**Results for crystals that contain mercury: effective electron masses**

This table collects 16 crystals that contain mercury. Their effective electron masses were calculated with VASP at the r2SCAN level. Keep in mind that the mean atomic mass comes from the chemical formula, not from the calculations.

```
crystal         structure  electron mass (mₑ)  mean atomic mass (u)
Hg2PbTe2Se           Imm2                0.22                157.09
HgPb5Te3S3           P3m1                0.14                142.96
MgCdHgTe3            Imm2                0.10                120.02
HgPb5S6             P-6m2                0.35                119.08
Zn3Cd6HgTe8Se2         C2                0.08                112.50
Na2HgI4             P-42m                0.48                107.74
Cs2Y2Hg2Se5S         Amm2                0.29                105.98
CdHgS2                R3m                0.06                 94.28
ZnHgSeS               R3m                0.07                 94.25
Zn3Cd8HgSe10S2         P1                0.10                 89.58
MgCd4HgSe3S3           Cm                0.13                 83.97
MgCd4HgS6              Cm                0.16                 72.24
K2Hg3Ge2S8             C2                0.39                 72.11
Zn2Cd2HgS5            R3m                0.14                 71.65
K4ZnHgCl8              Pm                0.89                 50.43
Mg5HgS6              P3m1                0.30                 42.87
```

The effective electron mass does not follow the mean atomic mass in any obvious pattern within this set.